Calculated minimum direct gap and formation energy, crystals that contain sulfur

I computed minimum direct gap and formation energy for 8 crystals that contain sulfur with r2SCAN+D3(BJ), using GPAW 26.7.0. The results are in the table.

```
crystal,minimum direct gap (eV),formation energy (eV/atom)
WMo3Se4S4 (R3m),1.57,-0.8884
MoSeS (P3m1),1.04,-0.9083
ZnGa2S4 (I-4),2.97,-0.9611
SnBiPS6 (R3),1.02,-0.2922
WS3 (P4/ncc),1.10,-0.4969
Ga7InSe7S (P3m1),1.36,-0.6881
ZrHfTi2S8 (P2/m),0.55,-1.7177
Ge3Se2S4 (P-1),0.76,-0.3068
```

The minimum direct gap is largest for ZnGa2S4, with 2.97 eV, and smallest for ZrHfTi2S8, with 0.55 eV. Sorting by formation energy gives no clear order in the minimum direct gap.